# Crystals that contain calcium and their calculated elastic constant C13, elastic constant C33, mean nearest-neighbour distance and elastic constant C11

What follows is a table of 15 crystals that contain calcium together with their elastic constant C13, elastic constant C33, mean nearest-neighbour distance and elastic constant C11, each value calculated with rigid-ion Morse in LAMMPS.

| crystal | structure | C13 (GPa) | C33 (GPa) | mean nearest-neighbour distance (Å) | C11 (GPa) |
|---|---|---|---|---|---|
| Ba4CaO5 | I4/m | 20.7 | 144 | 2.5505 | 131.6 |
| CaZn5O6 | P-4m2 | 127.9 | 153 | 1.9948 | 196.1 |
| BaCaO2 | P-6m2 | 42.0 | 206 | 2.5271 | 110.0 |
| Ca2MgO3 | P-3m1 | 93.2 | 223 | 2.2827 | 193.6 |
| CaZn2O3 | P3m1 | 80.5 | 231 | 1.9954 | 131.6 |
| SrCaO2 | P-3m1 | 46.2 | 232 | 2.4796 | 139.2 |
| CaSc2ZrO6 | R3 | 122.1 | 238 | 2.1042 | 295.8 |
| BaCaSn2O6 | P4mm | 75.4 | 262 | 2.1804 | 269.6 |
| Ca4ZnO5 | I4/m | 52.4 | 263 | 2.2440 | 245.7 |
| Ba4CaSn5O15 | P4/mmm | 94.4 | 274 | 2.2138 | 272.9 |
| CaTi2ZnO6 | P4/mmm | 114.4 | 285 | 2.0729 | 283.7 |
| SrCaTiSnO6 | P4mm | 101.8 | 290 | 2.1135 | 283.4 |
| CaZn3O4 | R-3m | 100.6 | 310 | 2.1410 | 263.9 |
| SrCaZr2O6 | P4/mmm | 67.5 | 415 | 2.2388 | 414.9 |
| CaZr2ZnO6 | P4/mmm | 60.5 | 429 | 2.2330 | 428.9 |

As a broad tendency, the crystals with a higher elastic constant C13 are the ones with a smaller mean nearest-neighbour distance, though not in every case. A counterexample appears with Ca2MgO3 and CaZr2ZnO6: with 93.2 GPa against 60.5 GPa, Ca2MgO3 has the higher elastic constant C13, and still its mean nearest-neighbour distance is larger, at 2.2827 Å compared with 2.2330 Å. Averaged over the 4 crystals that contain barium, the elastic constant C13 is 58.1 GPa. For the rest of the table the mean is 87.9 GPa.

Calculations of this kind do not show whether all of these crystals can be made, and some of them exist only on paper.